Overview of minimum direct gaps in crystals of space group Pm

This table collects 10 crystals of space group Pm. Their minimum direct gaps were calculated with the unnamed plane-wave code at the r2SCAN level. The structures used here were relaxed beforehand with PBE+D3(BJ). Unlike the other columns, the mean atomic mass is worked out from the formula alone.

| crystal | minimum direct gap (eV) | mean atomic mass (u) |
|---|---|---|
| Sb4Te3Se3 | 0.27 | 110.68 |
| Ti2Br3Cl3 | 0.29 | 55.22 |
| Zr4Se3S5 | 0.74 | 63.51 |
| GaIn3Se3S | 0.89 | 85.39 |
| Mo4Se7S | 1.20 | 80.72 |
| Sn4Se3S5 | 1.20 | 72.67 |
| W4Se7S | 1.24 | 110.02 |
| Ir2Br3Cl3 | 1.49 | 91.31 |
| Al3B5N8 | 3.17 | 15.44 |
| Sb2Br3Cl3 | 3.19 | 73.70 |

We see no clear connection between mean atomic mass and minimum direct gap across these crystals.